The table contains 17 crystals of space group P-6m2 together with their elastic constant C44, elastic constant C12, Poisson's ratio and elastic constant C13, which were calculated with PET-OMat-S in UPET.

\begin{tabular}{lrrrr}
\hline
crystal & C44 (GPa) & C12 (GPa) & Poisson's ratio & C13 (GPa) \\
\hline
Al6CuIr & 27.09 & 145 & 0.43 & 59.18 \\
Ag2AuPd & 25.58 & 103 & 0.38 & 82.01 \\
CdNi2Ag2Ge & 21.64 & 101 & 0.37 & 75.57 \\
InCu2Sn & 35.03 & 71 & 0.37 & 51.80 \\
KHgCO3F & 13.25 & 46 & 0.36 & 35.14 \\
NiAg3 & 27.96 & 95 & 0.36 & 68.58 \\
Ag3Rh & 27.19 & 103 & 0.35 & 70.20 \\
RbAl6Au4 & 42.01 & 56 & 0.32 & 65.07 \\
CoRu2Mo & 109.00 & 164 & 0.29 & 142.14 \\
HfV5N6 & 113.32 & 174 & 0.28 & 179.10 \\
Co2NiRu & 89.34 & 136 & 0.28 & 114.39 \\
LiLu2ZnIn2 & 27.77 & 31 & 0.27 & 37.79 \\
ScV2IN2 & 53.99 & 56 & 0.23 & 43.14 \\
Ti4P2IBr & 66.43 & 53 & 0.23 & 48.49 \\
V5MoN6 & 205.38 & 173 & 0.22 & 170.38 \\
TiW2CN2 & 204.36 & 184 & 0.22 & 139.31 \\
SiGe & 44.85 & 44 & 0.21 & 27.04 \\
\hline
\end{tabular}

Al6CuIr had the highest Poisson's ratio of all the crystals, 0.43, whereas the Poisson's ratio of SiGe was the lowest, 0.21. Crystals with a higher Poisson's ratio tended to have a lower elastic constant C44. An exception to this was HfV5N6: its Poisson's ratio (0.28) was higher than that of SiGe (0.21), but its elastic constant C44 (113.32 GPa) was higher than that of SiGe (44.85 GPa). Splitting the table into the 4 crystals that contain nitrogen and the rest gave a mean Poisson's ratio of 0.24 for the first group and 0.32 for the second.